Change in volume per atom, maximum gap near the Fermi level and substitution energy across a set of silicon-doped crystals

I ran PBE calculations in VASP for 12 silicon-doped crystals, and the table gives the resulting change in volume per atom, maximum gap near the Fermi level and substitution energy.

| crystal | crystal structure | defect | change in volume (%) | max. gap near the Fermi level (eV) | substitution energy (eV) |
|---|---|---|---|---|---|
| In2Ge2O7 | C2/m | Si-doped, cell of 33 atoms | -4.1 | 1.5 | -1.37 |
| MgAlGaO4 | R3m | Si-doped, cell of 28 atoms | 4.5 | 1.3 | 3.07 |
| AlGa3P4 | P-4m2 | Si-doped, cell of 32 atoms | 0.5 | 1.3 | 1.76 |
| Cu3AsS4 | Pmn2_1 | Si-doped, cell of 32 atoms | -1.2 | 1.2 | -1.93 |
| HfGeO4 | Cmmm | Si-doped, cell of 24 atoms | -2.1 | 1.5 | -2.35 |
| ZrHf3O8 | I-42m | Si-doped, cell of 48 atoms | -1.1 | 4.1 | 3.05 |
| Al5SbAs4 | I-4 | Si-doped, cell of 40 atoms | -1.1 | 1.3 | 1.32 |
| Al2GaN3 | Cm | Si-doped, cell of 24 atoms | 0.7 | 2.8 | 2.78 |
| ZrHf2TiO8 | I-4 | Si-doped, cell of 48 atoms | -0.7 | 3.3 | 1.07 |
| Al2Ga3N5 | I-4m2 | Si-doped, cell of 50 atoms | -0.2 | 2.4 | 0.05 |
| ScAlN2 | Cm | Si-doped, cell of 36 atoms | -1.9 | 1.9 | 1.02 |
| Al2Ga3As2P3 | Cm | Si-doped, cell of 30 atoms | 0.0 | 1.3 | 1.94 |

Of all the crystals in the table, Si-doped MgAlGaO4 came out with the highest substitution energy, 3.07 eV, while Si-doped HfGeO4 came out with the lowest substitution energy, -2.35 eV. There was a general tendency for a larger change in volume per atom to go with a higher substitution energy. Si-doped AlGa3P4 and Si-doped ZrHf3O8 did not fit this. The change in volume per atom of Si-doped AlGa3P4 was larger (0.5 % against -1.1 %), but its substitution energy was lower, 1.76 eV against 3.05 eV. For the 7 crystals that contain aluminium, the substitution energy averaged 1.71 eV, compared with -0.31 eV for the remaining ones.